**Calculated maximum zone-centre phonon frequency without LO shift, elastic constant C33, elastic constant C11 and elastic constant C12 of crystals of space group R3m**

The maximum zone-centre phonon frequency without LO shift, elastic constant C33, elastic constant C11 and elastic constant C12 of 11 crystals of space group R3m are shown below. They were computed with UPET 0.3.1 at the PET-MAD-S 1.6 level.

```
crystal     max. phonon at Γ, no LO shift (cm⁻¹)  C33 (GPa)  C11 (GPa)  C12 (GPa)
BaSrBrN                                      356      81.51       75.3       26.2
GaInBiAs                                     234      93.80       86.8       30.8
Ga6BSb7                                      536     117.19      100.0       31.4
Ga5As4P                                      356     137.92      129.3       37.8
Ga2CS                                        646     154.03      223.0       60.8
GaIn4As2N3                                   619     185.63      118.3       67.3
Hg3Pt2Sn                                     151     100.70      107.4       89.4
Zr4HfCN4                                     551     353.12      391.3      107.8
Si4GePbN8                                    894     505.41      519.5      126.2
ScAl2InN4                                    748     516.81      449.2      151.9
AlInB2N4                                    1221     653.21      233.4      255.4
```

The maximum zone-centre phonon frequency without LO shift and the elastic constant C33 tend to rise together. A higher maximum zone-centre phonon frequency without LO shift usually goes with a higher elastic constant C33. Compare BaSrBrN and Hg3Pt2Sn. The maximum zone-centre phonon frequency without LO shift is 356 cm⁻¹ for BaSrBrN and 151 cm⁻¹ for Hg3Pt2Sn. The elastic constant C33 is 81.51 GPa for BaSrBrN and 100.70 GPa for Hg3Pt2Sn. So BaSrBrN has the higher maximum zone-centre phonon frequency without LO shift but the lower elastic constant C33. The maximum zone-centre phonon frequency without LO shift of Ga2CS, 646 cm⁻¹, is higher than the 551 cm⁻¹ of Zr4HfCN4. Even so, the elastic constant C33 of Ga2CS is lower, at 154.03 GPa compared with 353.12 GPa for Zr4HfCN4. This is also an exception. The table holds 6 crystals that contain nitrogen. The mean maximum zone-centre phonon frequency without LO shift is 732 cm⁻¹ for these and 385 cm⁻¹ for the rest. The lowest maximum zone-centre phonon frequency without LO shift is found for Hg3Pt2Sn, with 151 cm⁻¹. The highest is found for AlInB2N4, with 1221 cm⁻¹.